**Exercise: formation energy, density of states near the Fermi level and volume per atom for crystals that contain copper**

The formation energy, density of states near the Fermi level and volume per atom of 9 crystals that contain copper were calculated with PBEsol. The program was the unnamed code. The results are in the table.

| crystal | structure | formation energy (eV/atom) | DOS within 0.2 eV of the Fermi level (states/eV per atom) | volume per atom (Å³) |
|---|---|---|---|---|
| AlGaCu2Se2O2 | C2 | -0.93 | 0.062 | 15.67 |
| Al3NiCuPt | P4mm | -0.61 | 0.302 | 12.99 |
| Al3NiCuRu | P4mm | -0.55 | 0.378 | 12.65 |
| CaCu2Sn2 | P4/nmm | -0.32 | 0.401 | 20.53 |
| AlCuRu | I4mm | -0.16 | 0.980 | 12.83 |
| In2Cu | CdI2 type | 0.10 | 0.331 | 20.05 |
| CoCu3 | C2/c | 0.11 | 0.756 | 11.09 |
| Co2CuAg3Sn2 | P-4m2 | 0.16 | 0.680 | 15.28 |
| CuSi2 | I4/mcm | 0.18 | 0.413 | 13.53 |

As a rule, the density of states near the Fermi level is higher in the crystals whose formation energy is higher. The rule is not strict. Compare CuSi2 and AlCuRu. The formation energy is higher for CuSi2, 0.18 eV/atom against -0.16 eV/atom. Still, the density of states near the Fermi level of CuSi2 is lower, 0.413 states/eV per atom against 0.980 states/eV per atom.

In2Cu and CaCu2Sn2 give a second exception. In2Cu has the higher formation energy, 0.10 eV/atom against -0.32 eV/atom. Yet its density of states near the Fermi level is lower, at 0.331 states/eV per atom against 0.401 states/eV per atom for CaCu2Sn2. Split the table in two. The 4 crystals that contain aluminium have a mean formation energy of -0.56 eV/atom. The rest have 0.05 eV/atom.